Using GPAW 26.7.0 with GLLB-SC, we obtained the band gaps of 15 crystals of space group I-4m2, listed in the table below. The crystal structures had been relaxed with PBEsol before these calculations. Mean atomic masses are taken from the formulas and do not depend on the calculations.

| crystal | mean atomic mass (u) | band gap (eV) |
|---|---|---|
| ZnCd2SeS2 | 72.2 | 2.16 |
| TiSi2C3 | 23.3 | 1.72 |
| AlIn2Sb3 | 103.7 | 0.74 |
| YSc2InN4 | 43.7 | 2.36 |
| HfTiO4 | 48.4 | 4.45 |
| Ga2InSbP2 | 73.0 | 0.55 |
| Y2MoGeS8 | 50.2 | 1.59 |
| AlB2Sb3 | 69.0 | 0.38 |
| ZrTiO4 | 33.8 | 4.41 |
| AlGa2P3 | 43.2 | 2.67 |
| Al2InAs3 | 65.6 | 2.01 |
| AlIn2As3 | 80.2 | 0.96 |
| BaLiGaP2 | 55.2 | 1.37 |
| ZrHfSi2O8 | 37.8 | 8.31 |
| Al2InSb3 | 89.0 | 1.60 |

No crystal in the table exceeds the band gap of ZrHfSi2O8, and none falls below that of AlB2Sb3. The table shows a tendency for the mean atomic mass to drop as the band gap rises. Compare HfTiO4 and TiSi2C3: the band gap is 4.45 eV for HfTiO4 and 1.72 eV for TiSi2C3, while the mean atomic mass is 48.4 u and 23.3 u. Against the tendency, the mean atomic mass of HfTiO4 is higher. Crystals that contain oxygen (3 in the table) reach a mean band gap of 5.72 eV, compared with 1.51 eV for the rest.